Calculated band gap, formation energy, birefringence and effective electron mass of crystals that contain nitrogen

Here we collect calculated band gap, formation energy, birefringence and effective electron mass for 6 crystals that contain nitrogen. The calculations used PBE+D3(BJ) and were run in VASP.

```
crystal           band gap (eV)  formation energy (eV/atom)  birefringence, extraordinary less ordinary index  electron mass (mₑ)
LiH2N (P4_2/ncm)           3.52                     −0.5559                                            −0.045                0.53
LiAsNF (R3m)               1.46                     −1.1552                                            −0.721                0.63
NaH2N (P4_2/ncm)           2.58                     −0.4160                                            −0.112                0.38
SiGeN2 (R3m)               1.72                     −0.5478                                            −0.811                0.49
KH2N (P4_2/ncm)            2.60                     −0.4247                                            −0.093                0.41
ZrNCl (R-3m)               1.76                     −1.9495                                            −0.461                0.85
```

Of all the crystals listed, LiH2N has the highest birefringence, at -0.045. The lowest value belongs to SiGeN2, at -0.811. The band gap and the birefringence tend to go together in this table: a larger band gap usually comes with a higher birefringence. The trend does not hold for SiGeN2 and LiAsNF. The band gap is 1.72 eV for SiGeN2 and 1.46 eV for LiAsNF, while the birefringence is -0.811 and -0.721 respectively, so the birefringence of SiGeN2 is lower. Averaged over the 3 crystals that contain hydrogen, the birefringence is -0.083. For the remaining crystals the mean is -0.664.